## A survey of films that contain aluminium by calculated ionisation energy and minimum direct gap

Calculations with HSE06@PBE in GPAW supply the ionisation energy and minimum direct gap of the 9 films that contain aluminium gathered in the following table. The crystal structures had been relaxed with PBEsol before these calculations.

| crystal | crystal structure | film | ionisation energy (eV) | minimum direct gap (eV) |
|---|---|---|---|---|
| Al2GaSb3(100) | Imm2 | 8.7 Å | 5.03 | 1.35 |
| GaAlN2(11-20) | R-3m | 8.8 Å | 5.52 | 1.55 |
| AlInP2(11-20) | P3m1 | 18.0 Å | 5.67 | 2.31 |
| InAlN2(11-20) | R3m | 4.9 Å | 5.78 | 1.70 |
| AlN(10-10) | wurtzite | 8.1 Å | 6.56 | 3.91 |
| LiAlS2(11-20) | P3m1 | 9.4 Å | 6.72 | 3.62 |
| AlGaO3(001) | C2/m | 11.1 Å | 8.01 | 3.69 |
| TaAlO4(010) | C2/c | 10.0 Å | 8.21 | 5.18 |
| Al2O3(100) | C2/m | 5.7 Å | 8.36 | 6.15 |

A larger minimum direct gap is, for the most part, accompanied by a higher ionisation energy. Against this tendency, AlInP2(11-20) has a larger minimum direct gap than InAlN2(11-20) (2.31 eV against 1.70 eV) but a lower ionisation energy (5.67 eV against 5.78 eV).